Calculated minimum direct gap, surface energy, mean nearest-neighbour distance and ionisation energy of films that contain aluminium

This table holds calculated minimum direct gap, surface energy, mean nearest-neighbour distance and ionisation energy for 12 films that contain aluminium. The calculations used PBEsol as implemented in Quantum ESPRESSO.

```
crystal            crystal structure    film  minimum direct gap (eV)  surface energy (J/m²)  mean nearest-neighbour distance (Å)  ionisation energy (eV)
NbAlO4(001)                     C2/m  18.5 Å                     3.34                  0.840                               1.8635                   6.917
Al2O3(11-20)                     R3m   7.5 Å                     3.32                  1.659                               1.7969                   6.733
AlBN2(100)                    Pmn2_1  12.7 Å                     2.81                  0.889                               1.6197                   5.057
AlGa2In2P5(11-20)                R3m   4.0 Å                     2.04                  0.625                               2.3335                   5.608
AlAs(11-20)                 wurtzite  14.0 Å                     1.63                  0.739                               2.4381                   5.368
Al2GaAsP2(010)                  Imm2  11.7 Å                     1.54                  1.029                               2.3622                   5.324
Y2AlGaN4(010)                     Cm   5.2 Å                     1.26                  1.099                               1.9533                   3.735
AlInCu2O4(10-10)               P-3m1   5.3 Å                     1.22                  0.673                               1.8680                   5.032
Sc3AlInN5(010)                  Imm2   4.5 Å                     1.12                  1.077                               2.1270                   4.011
InAlN2(110)                    I-42d   5.0 Å                     0.76                  1.977                               1.8900                   5.085
AlIn2As3(11-20)                 P3m1   6.3 Å                     0.66                  0.630                               2.5366                   5.096
Sc2AlGaN4(110)                P4/mmm  10.8 Å                     0.44                  1.076                               2.0830                   3.818
```

The largest minimum direct gap belongs to NbAlO4(001), at 3.34 eV. The smallest minimum direct gap belongs to Sc2AlGaN4(110), at 0.44 eV. Where the ionisation energy is higher, the minimum direct gap is usually larger too. Compare AlIn2As3(11-20) and Y2AlGaN4(010): ionisation energy 5.096 eV against 3.735 eV, minimum direct gap 0.66 eV against 1.26 eV. Despite the higher ionisation energy, AlIn2As3(11-20) has the smaller minimum direct gap. Al2GaAsP2(010) and AlBN2(100) also go against the tendency. The ionisation energy of Al2GaAsP2(010) is higher (5.324 eV vs. 5.057 eV), but its minimum direct gap (1.54 eV) is smaller than that of AlBN2(100) (2.81 eV).